We calculated the density, formation energy and volume per atom of 12 crystals of space group Cmcm. The method was PBE+D3(BJ), and the runs were done in CP2K. The mean atomic mass is given by the composition. The calculations do not produce it.

```
crystal  density (g/cm³)  formation energy (eV/atom)  mean atomic mass (u)  volume per atom (Å³)
Sr4BiSb              5.0                      -0.831                   114                 37.50
CsSrCl3              3.2                      -2.442                    65                 34.20
RbSrCl3              2.9                      -2.429                    56                 31.91
LaTe3                6.8                      -1.103                   130                 31.70
CaSn                 4.4                      -0.704                    79                 29.68
GaSb                 6.8                      -0.006                    96                 23.36
NaBCl4               2.1                      -1.380                    29                 23.30
MgAl2                2.4                       0.057                    26                 17.77
AuO2                 9.1                       0.252                    76                 13.89
AgO2                 6.6                       0.428                    47                 11.70
CuO2                 5.5                      -0.045                    32                  9.64
Al2O3                4.1                      -2.820                    20                  8.23
```

In the table, Sr4BiSb has the largest volume per atom. That value is 37.50 Å³. At the other end sits Al2O3, with 8.23 Å³. Put the volume per atom next to the mean atomic mass. Where the volume per atom is larger, the mean atomic mass is mostly higher as well. Not every pair follows this. For CsSrCl3, the volume per atom is 34.20 Å³, above the 23.36 Å³ of GaSb. But the mean atomic mass of CsSrCl3 is 65 u, which is lower than the 96 u of GaSb.